Using VASP 6.6.1, the mean nearest-neighbour distance, density and density of states near the Fermi level of 8 crystals of space group P6_3/mmc were calculated with PBEsol. The results are set out in the table below.

| crystal | mean nearest-neighbour distance (Å) | density (g/cm³) | DOS within 0.2 eV of the Fermi level (states/eV per atom) |
|---|---|---|---|
| Cr2AlSi | 2.5236 | 5.37 | 1.09 |
| Mg3Au | 2.7290 | 5.64 | 0.29 |
| LaGaPb | 2.9400 | 8.61 | 0.32 |
| Ru2P3 | 2.3521 | 6.62 | 0.62 |
| Zr2NbC | 2.4800 | 7.07 | 0.91 |
| Y2In | 3.1581 | 5.95 | 1.31 |
| NdAlAu | 2.8315 | 9.41 | 2.34 |
| Co2Si | 2.2851 | 7.84 | 0.89 |

There is no obvious connection here between density of states near the Fermi level and density.